On the net spin moments per atom of crystals of space group P-3m1

Calculations with RPBE in GPAW yield the net spin moments per atom for 9 crystals of space group P-3m1. These values make up the table. The crystal structures had been relaxed beforehand with a different method, PBE. The mean atomic mass is not a result of the calculations. It follows directly from the formula.

| crystal | mean atomic mass (u) | net moment per atom (μB) |
|---|---|---|
| MgMn2Te3 | 86 | 0.0 |
| Mn2CdTe3 | 101 | 0.0 |
| TaRu3N4 | 68 | 0.0 |
| La3TiAl2O9 | 44 | 0.1 |
| Co5Cu | 60 | 1.4 |
| VWSb2 | 120 | 0.2 |
| Mn2ZnTe3 | 93 | 0.0 |
| MnWSb2 | 121 | 0.8 |
| Ba2MnSnO6 | 54 | 0.3 |

The net spin moment per atom and the mean atomic mass show no clear relation in this table. For the 3 crystals that contain tellurium, the mean net spin moment per atom is 0.0 μB. It is 0.5 μB for all other crystals.